**Mean nearest-neighbour distance and density for a set of crystals that contain tungsten**

Here we give the mean nearest-neighbour distance and density of 14 crystals that contain tungsten. The values come from PBEsol calculations in SIESTA 5.4.2.

```
crystal          structure  mean nearest-neighbour distance (Å)  density (g/cm³)
RbWO3     cubic perovskite                               2.1447            8.477
Au3W                 Fm-3m                               2.7894           19.251
ZrWN2                 R-3m                               2.2014           11.558
VW3Si7Ge              I4mm                               2.5714            8.991
WS3                 P4/mbm                               2.1717            3.822
ZnCdW2O8                P2                               1.8946            7.910
ZrNb2WN4              P3m1                               2.1765           10.038
W3MoO12                R-3                               1.9024            6.319
RuWN2                   Cc                               2.0353           12.461
NbWC                P4/nmm                               2.0983           12.352
Pt6WMo2               C2/m                               2.7173           19.128
WO3                 P4/ncc                               1.8369            7.189
W3Mo2                 C2/m                               2.7248           15.805
PdWSi                   Cm                               2.5251           12.347
```

Au3W has the largest mean nearest-neighbour distance in the table, 2.7894 Å. WO3 has the smallest, 1.8369 Å. The mean nearest-neighbour distance and the density tend to rise together. A larger mean nearest-neighbour distance usually comes with a higher density. RuWN2 and VW3Si7Ge are a counterexample. With 2.5714 Å against 2.0353 Å, VW3Si7Ge has the larger mean nearest-neighbour distance. But its density is lower: 8.991 g/cm³, against 12.461 g/cm³ for RuWN2. The mean nearest-neighbour distance is almost equal for ZrWN2 (2.2014 Å) and WS3 (2.1717 Å). The density is not: 11.558 g/cm³ for ZrWN2, 3.822 g/cm³ for WS3.